### Silicon vacancies: density of states near the Fermi level and outward shift of the neighbours

The table lists the density of states near the Fermi level and outward shift of the neighbours of 9 silicon vacancies, calculated with PBEsol in Quantum ESPRESSO 7.5.

```json
[
  {"crystal": "Cr6InSi", "crystal structure": "Pm-3", "defect": "Si vacancy, cell of 31 atoms", "DOS within 0.4 eV of the Fermi level (states/eV per atom)": 0.748, "mean outward shift of neighbours (Å)": -0.07},
  {"crystal": "ZrCo2Si2", "crystal structure": "I4/mmm", "defect": "Si vacancy, cell of 24 atoms", "DOS within 0.4 eV of the Fermi level (states/eV per atom)": 0.710, "mean outward shift of neighbours (Å)": -0.14},
  {"crystal": "TiSi", "crystal structure": "Cmmm", "defect": "Si vacancy, +0.8% biaxial strain in the (010) plane, cell of 31 atoms", "DOS within 0.4 eV of the Fermi level (states/eV per atom)": 0.665, "mean outward shift of neighbours (Å)": -0.02},
  {"crystal": "LaRu2Si2", "crystal structure": "I4/mmm", "defect": "Si vacancy, cell of 24 atoms", "DOS within 0.4 eV of the Fermi level (states/eV per atom)": 0.627, "mean outward shift of neighbours (Å)": -0.06},
  {"crystal": "LaZn3Si2", "crystal structure": "P6/mmm", "defect": "Si vacancy, cell of 35 atoms", "DOS within 0.4 eV of the Fermi level (states/eV per atom)": 0.429, "mean outward shift of neighbours (Å)": -0.05},
  {"crystal": "W2Mo2Si7Ge", "crystal structure": "Pm", "defect": "Si vacancy (site 7 of 7), cell of 23 atoms", "DOS within 0.4 eV of the Fermi level (states/eV per atom)": 0.375, "mean outward shift of neighbours (Å)": -0.02},
  {"crystal": "NbSi2", "crystal structure": "P6_222", "defect": "Si vacancy, cell of 26 atoms", "DOS within 0.4 eV of the Fermi level (states/eV per atom)": 0.351, "mean outward shift of neighbours (Å)": -0.02},
  {"crystal": "CoNiSi4", "crystal structure": "P4/mmm", "defect": "Si vacancy, cell of 23 atoms", "DOS within 0.4 eV of the Fermi level (states/eV per atom)": 0.310, "mean outward shift of neighbours (Å)": -0.01},
  {"crystal": "ZrSi2", "crystal structure": "Cmcm", "defect": "Si vacancy (next to 2 Si and 6 Zr), cell of 29 atoms", "DOS within 0.4 eV of the Fermi level (states/eV per atom)": 0.260, "mean outward shift of neighbours (Å)": -0.04}
]
```

Across the table, the outward shift of the neighbours spans from −0.14 Å for the Si vacancy in ZrCo2Si2 up to −0.01 Å for the Si vacancy in CoNiSi4. There is a tendency for the density of states near the Fermi level to be lower where the outward shift of the neighbours is larger. The Si vacancy in TiSi and the Si vacancy in LaZn3Si2 run against this tendency. The Si vacancy in TiSi has the larger outward shift of the neighbours of the two (−0.02 Å against −0.05 Å), yet its density of states near the Fermi level is higher (0.665 states/eV per atom against 0.429 states/eV per atom).